Using Quantum ESPRESSO 7.5 with LDA, the minimum direct gaps were calculated for 9 crystals that contain oxygen. The table shows the results. Structures were not relaxed with the method used here but earlier, with r2SCAN. The mean atomic mass is not a result of the calculations. It follows directly from the formula.

```
crystal            mean atomic mass (u)  minimum direct gap (eV)
GeO2 (P4_12_12)                   34.88                      3.3
InBO3 (R-3c)                      34.73                      3.2
MgZn2CdSi2O8 (C2)                 32.26                      2.6
AlInO3 (R3m)                      37.96                      2.4
CaSn2PbO6 (Pmm2)                  58.07                      2.2
SnPbO3 (R3m)                      74.78                      2.1
Ba2WPbO6 (I4/m)                   76.17                      2.0
TaVO5 (P2/m)                      44.56                      1.5
ZnO (zinc blende)                 40.69                      0.6
```

GeO2 has the largest minimum direct gap in the table, 3.3 eV, and ZnO the smallest, 0.6 eV. On the whole, the mean atomic mass is lower where the minimum direct gap is larger. SnPbO3 goes against this tendency. Its minimum direct gap is larger than that of ZnO (2.1 eV against 0.6 eV), yet its mean atomic mass, 74.78 u, is higher than the 40.69 u of ZnO.